Calculated mean nearest-neighbour distance and minimum direct gap of sheets that contain lead

The mean nearest-neighbour distance and minimum direct gap of 15 sheets that contain lead have been calculated with PBE, using VASP 6.6.1. The results are collected in the following table.

| crystal | mean nearest-neighbour distance (Å) | minimum direct gap (eV) |
|---|---|---|
| GePb3TeSe2S | 2.76 | 1.11 |
| PbI2 | 3.28 | 2.86 |
| Si2Pb2TeSe3S4 | 2.39 | 0.64 |
| CdPbO2 | 2.26 | 2.67 |
| ZnPbO2 | 2.11 | 3.12 |
| PbSb2Te4 | 3.11 | 1.07 |
| Si4Pb2As3P3 | 2.39 | 1.18 |
| PbBr2 | 3.08 | 3.18 |
| SnPbTeSe | 2.87 | 0.69 |
| GePb3Se4 | 2.80 | 0.94 |
| PbCl2 | 2.94 | 3.67 |
| PbO2 | 2.24 | 1.60 |
| SnPbSe2 | 2.78 | 1.07 |
| SnPbCl4 | 2.90 | 2.93 |
| SnPbF8 | 2.00 | 2.54 |

For PbCl2 a minimum direct gap of 3.67 eV was obtained, the largest in the set, and for Si2Pb2TeSe3S4 one of 0.64 eV, the smallest. No clear relation between the minimum direct gap and the mean nearest-neighbour distance is seen in this table. The minimum direct gap is nearly the same for ZnPbO2 (3.12 eV) and PbBr2 (3.18 eV), but the mean nearest-neighbour distance differs clearly: 2.11 Å against 3.08 Å.